Computed density, net spin moment per atom, formation energy and volume per atom for crystals of space group Pmm2

We calculated the density, net spin moment per atom, formation energy and volume per atom of 11 crystals of space group Pmm2 with LDA, using the unnamed plane-wave code, and collect the results here.

```
crystal,density (g/cm³),net moment per atom (μB),formation energy (eV/atom),volume per atom (Å³)
TiVPb2S6,5.53,0.09,-0.8133,21.181
TiVPb2Se6,6.65,0.10,-0.5213,24.651
CsTiSeO,4.62,0.17,-1.6731,24.803
CsTiSeS,3.90,0.22,-1.0731,31.101
KTiSeS,2.92,0.23,-1.0849,28.154
RbTiSeS,3.42,0.23,-1.0653,29.628
CsTiTeSe,4.29,0.25,-0.7464,37.493
Mn2CrGaN,7.99,0.35,-0.4638,10.209
Fe2Ni5PdPt4,14.58,0.87,-0.0986,12.259
Fe2CoNi5Pt4,14.44,1.02,-0.0914,11.928
MnFe2Ni5Pt4,14.23,1.13,-0.1322,12.062
```

Crystals with a higher density mostly have a smaller volume per atom, though the trend is not strict. Compare CsTiTeSe and KTiSeS. The density is higher for CsTiTeSe (4.29 g/cm³ against 2.92 g/cm³), but the volume per atom of CsTiTeSe is larger (37.493 Å³ against 28.154 Å³), contrary to the trend. Although the atoms of CsTiTeSe take up more room than those of KTiSeS, CsTiTeSe is denser. This is because its mean atomic mass is higher, 96.84 u compared with 49.50 u. Along KTiSeS 28.154 Å³, RbTiSeS 29.628 Å³, CsTiSeS 31.101 Å³, where one element moves down its group and the rest stays the same, the volume per atom goes up at every step.